The 7 selenium-doped crystals that contain phosphorus in the table below were calculated with MACE-MPA-0 in MACE, and for each we give the distance to the site's neighbours and substitution energy.

| crystal | crystal structure | defect | mean distance to neighbours (Å) | substitution energy (eV) |
|---|---|---|---|---|
| CuPN2 | I-42d | Se-doped, cell of 40 atoms | 2.197 | 2.940 |
| NbAsP | C2/m | Se-doped, cell of 36 atoms | 2.322 | 0.351 |
| GaAlP2 | P-4m2 | Se-doped, cell of 32 atoms | 2.551 | −0.025 |
| Ga3As2P | P3m1 | Se-doped, +0.5% biaxial strain in the (0001) plane, cell of 24 atoms | 2.592 | −0.069 |
| AlGaPN | Pmm2 | Se-doped, cell of 32 atoms | 2.452 | −0.214 |
| Sn4As3P | Pm-3m | Se-doped, cell of 32 atoms | 2.975 | −0.958 |
| Li3P | P6_3/mmc | Se-doped, cell of 24 atoms | 2.708 | −1.140 |

On the whole, the distance to the site's neighbours falls as the substitution energy rises. Se-doped GaAlP2 and Se-doped AlGaPN run against this pattern. Se-doped GaAlP2 has the higher substitution energy (−0.025 eV vs. −0.214 eV), and still its distance to the site's neighbours, 2.551 Å, is larger than the 2.452 Å found for Se-doped AlGaPN. The distance to the site's neighbours ranges from 2.197 Å for Se-doped CuPN2 to 2.975 Å for Se-doped Sn4As3P. We treat the defects as neutral and take their energies with respect to exchanging atoms with the pure elements.